Crystals of three elements compared by volume per atom and minimum direct gap

For 6 crystals of three elements, we calculated volume per atom and minimum direct gap with r2SCAN+rVV10, using the unnamed plane-wave code. The results are given in the following table. Unlike the other columns, the mean atomic mass is taken from the formula and not from the calculations.

| crystal | structure | mean atomic mass (u) | volume per atom (Å³) | minimum direct gap (eV) |
|---|---|---|---|---|
| BiFeO3 | R3c | 62.6 | 12.25 | 1.917 |
| ZnPb2Br6 | I4/mmm | 106.6 | 28.01 | 2.350 |
| MgTiO3 | R-3 | 24.0 | 10.16 | 4.080 |
| Pb2TeSe | R-3m | 155.2 | 31.45 | 0.799 |
| FeC5O5 | C2/c | 17.8 | 14.72 | 3.870 |
| Bi3SbTe6 | Pm | 151.4 | 34.52 | 0.588 |

There is a general tendency for the volume per atom to be smaller in crystals whose minimum direct gap is larger. An exception is found in ZnPb2Br6 and BiFeO3. The minimum direct gap is 2.350 eV for ZnPb2Br6 and 1.917 eV for BiFeO3, so ZnPb2Br6 has the larger minimum direct gap, while its volume per atom, 28.01 Å³, is larger than that of BiFeO3, 12.25 Å³. If the table is split into the 3 crystals that contain oxygen and the remainder, the mean minimum direct gap is 3.289 eV in the first group and 1.246 eV in the second. Of all entries, Bi3SbTe6 shows the smallest minimum direct gap, 0.588 eV, and MgTiO3 the largest, 4.080 eV.